Films with (101) faces: surface energy and mean nearest-neighbour distance

Here 11 films with (101) faces are compared by their surface energy and mean nearest-neighbour distance, each value calculated with MACE-MPA-0 as implemented in MACE 0.3.16.

| crystal | crystal structure | film | surface energy (J/m²) | mean nearest-neighbour distance (Å) |
|---|---|---|---|---|
| ThBiSe(101) | P4/nmm | 11.6 Å | 0.4 | 3.05 |
| Sn(101) | I4_1/amd | 11.3 Å | 0.4 | 3.02 |
| NiPdSn4(101) | P4/mmm | 11.0 Å | 0.5 | 2.72 |
| CoSn2(101) | I4/mcm | 8.3 Å | 0.8 | 2.62 |
| CuRh2(101) | I4/mcm | 5.5 Å | 1.5 | 2.51 |
| SrFe2As2(101) | I4/mmm | 11.3 Å | 1.0 | 2.49 |
| SrCo2As2(101) | I4/mmm | 3.7 Å | 1.0 | 2.49 |
| Bi2SeO2(101) | I4/mmm | 11.2 Å | 0.4 | 2.38 |
| SrCo2P2(101) | I4/mmm | 10.6 Å | 1.2 | 2.37 |
| ZnIr2B2(101) | I4/mmm | 5.8 Å | 1.8 | 2.12 |
| IrO2(101) | rutile | 10.3 Å | 1.7 | 1.95 |

- If the rows are compared pairwise, the one with the larger mean nearest-neighbour distance usually has the lower surface energy.
- Compare CoSn2(101) with Bi2SeO2(101). With 2.62 Å against 2.38 Å, CoSn2(101) has the larger mean nearest-neighbour distance, and still its surface energy is higher: 0.8 J/m² against 0.4 J/m².
- Reading down the column, ThBiSe(101) has the largest mean nearest-neighbour distance, 3.05 Å, and IrO2(101) the smallest, 1.95 Å.
- Both Bi2SeO2(101) and SrCo2P2(101) have close values of mean nearest-neighbour distance (2.38 Å and 2.37 Å), yet Bi2SeO2(101) has a surface energy of 0.4 J/m² and SrCo2P2(101) one of 1.2 J/m².